The following table collects calculated lattice parameter a and formation energy for 13 crystals of space group P-6m2 that contain selenium. We obtain them with rev-vdW-DF2 in VASP.

| crystal | a (Å) | formation energy (eV/atom) |
|---|---|---|
| ReSnSe4 | 3.5849 | -0.042 |
| WSnSe4 | 3.5084 | -0.212 |
| ReMoSe4 | 3.3053 | -0.378 |
| TaInSe4 | 3.5422 | -0.407 |
| Mo3SnSe8 | 3.3605 | -0.466 |
| TaReSe4 | 3.4175 | -0.468 |
| TiReMo2Se8 | 3.3594 | -0.612 |
| MgPbSe2 | 4.2618 | -0.642 |
| NbMo3Se8 | 3.3396 | -0.721 |
| ScNbTe2Se2 | 3.7842 | -0.777 |
| NbVSe4 | 3.4003 | -0.792 |
| ZrMoSe4 | 3.4890 | -0.878 |
| ZrVSe4 | 3.5188 | -0.906 |

The formation energy does not follow the lattice parameter a in any clear way here. The mean lattice parameter a is 3.3708 Å among the 5 crystals that contain molybdenum, compared with 3.6273 Å among the others.